For 8 point defects in crystals that contain oxygen, we calculated change in volume per atom and distance to the site's neighbours with CHGNet 0.3.0, using the chgnet package. The results are given in the following table.

```
crystal,crystal structure,defect,change in volume (%),mean distance to neighbours (Å)
SrRuO3,Imma,8.33% N,0.068,1.87
YNbO4,P2/c,"W-doped, cell of 24 atoms",-0.046,1.95
SnO2,P4_2/mnm,"Ir-doped, cell of 24 atoms",-1.413,2.03
MgZnO2,P-6m2,"Li-doped, cell of 32 atoms",-0.441,2.14
ZrHf3O8,Pmm2,12.5% N,0.346,2.15
TiO2,Imma,"Er-doped, +3% biaxial strain in the (100) plane, cell of 30 atoms",2.300,2.18
LaYAl2O6,R32,"Hg-doped, cell of 40 atoms",4.955,2.20
ZrO2,P2_1/c,"Cl-doped, cell of 24 atoms",4.366,2.63
```

The distance to the site's neighbours and the change in volume per atom tend to rise together: a larger distance to the site's neighbours usually comes with a larger change in volume per atom. An exception is found in Ir-doped SnO2 and SrRuO3 with 8.33% N. The distance to the site's neighbours is 2.03 Å for Ir-doped SnO2 and 1.87 Å for SrRuO3 with 8.33% N, so Ir-doped SnO2 has the larger distance to the site's neighbours, while its change in volume per atom, -1.413 %, is smaller than that of SrRuO3 with 8.33% N, 0.068 %. At the upper end of the distance to the site's neighbours column stands Cl-doped ZrO2 with 2.63 Å. At the lower end stands SrRuO3 with 8.33% N with 1.87 Å. Although Er-doped TiO2 and Hg-doped LaYAl2O6 are very close in distance to the site's neighbours, at 2.18 Å and 2.20 Å, their values of the change in volume per atom, 2.300 % and 4.955 %, are clearly apart.